What follows are the calculated band gaps of 9 crystals of space group P-4m2 that contain nitrogen. The method was WC, and the program was FLEUR. The atomic positions and cells come from an earlier relaxation with PBEsol. No calculation was needed for the mean atomic mass. The chemical formula fixes it.

```
crystal	mean atomic mass (u)	band gap (eV)
ScGaN2	35.7	1.892
Ga2PN	46.1	0.000
InBN2	38.4	0.766
ScAlN2	25.0	2.095
BSbN2	40.1	0.000
AlBN2	16.5	2.971
ScInN2	46.9	1.245
InAlN2	42.5	1.104
LiCuPbN2	61.1	0.000
```

Moving one element down its group yields the series ScAlN2 2.095 eV, ScGaN2 1.892 eV, ScInN2 1.245 eV. The band gap goes down every time. In most cases, the crystals with the higher mean atomic mass show the smaller band gap.

ScInN2 and BSbN2 go against this tendency. ScInN2 has the higher mean atomic mass, 46.9 u against 40.1 u. Yet its band gap is larger, 1.245 eV against 0.000 eV. A similar mean atomic mass does not guarantee a similar band gap. Ga2PN and ScInN2 show this, with mean atomic mass values of 46.1 u and 46.9 u but band gap values of 0.000 eV and 1.245 eV.